The table below lists the mean nearest-neighbour distance and work function of 13 films that contain oxygen, calculated with PBEsol in GPAW.

| crystal | crystal structure | film | mean nearest-neighbour distance (Å) | work function (eV) |
|---|---|---|---|---|
| Ca5B2C3O5(100) | – | 9 Å, B at the surface | 1.65 | 2.692 |
| Ti2CO(10-10) | R-3m | 3.5 Å | 1.98 | 3.125 |
| Ti2O3(0001) | R-3c | 7.0 Å | 1.91 | 3.129 |
| HfTaO4(101) | P4/mmm | 8.6 Å | 2.11 | 3.341 |
| Mg2ZnHgO4(110) | – | 8 Å, Hg at the surface | 2.09 | 3.486 |
| Ti2CO2(100) | I-4m2 | 6.5 Å | 1.83 | 3.690 |
| CuSnO2(100) | P4/nmm | 3.8 Å | 2.00 | 4.472 |
| VCr2O6(001) | P4_2/mnm | 4.3 Å | 1.80 | 4.604 |
| IrO2(110) | Pa-3 | 6.9 Å | 1.93 | 5.282 |
| CuO(101) | P4_2/mmc | 7.5 Å | 1.87 | 5.464 |
| MgZn3O4(010) | Amm2 | 3.9 Å | 1.90 | 5.632 |
| RuO2(100) | rutile | 6.7 Å | 1.90 | 5.658 |
| TiIrO4(100) | Cmmm | 9.6 Å | 1.92 | 5.938 |

No crystal here exceeds TiIrO4(100) in work function, and none falls below Ca5B2C3O5(100), whose value of 2.692 eV compares with 5.938 eV for TiIrO4(100). Across these crystals, knowing the mean nearest-neighbour distance says little about the work function.

A near match in mean nearest-neighbour distance (1.91 Å for Ti2O3(0001), 1.90 Å for MgZn3O4(010)) does not carry over to the work function, which is 3.129 eV for Ti2O3(0001) and 5.632 eV for MgZn3O4(010). Averaged over the 3 crystals that contain carbon, the work function is 3.169 eV, against 4.701 eV for the rest.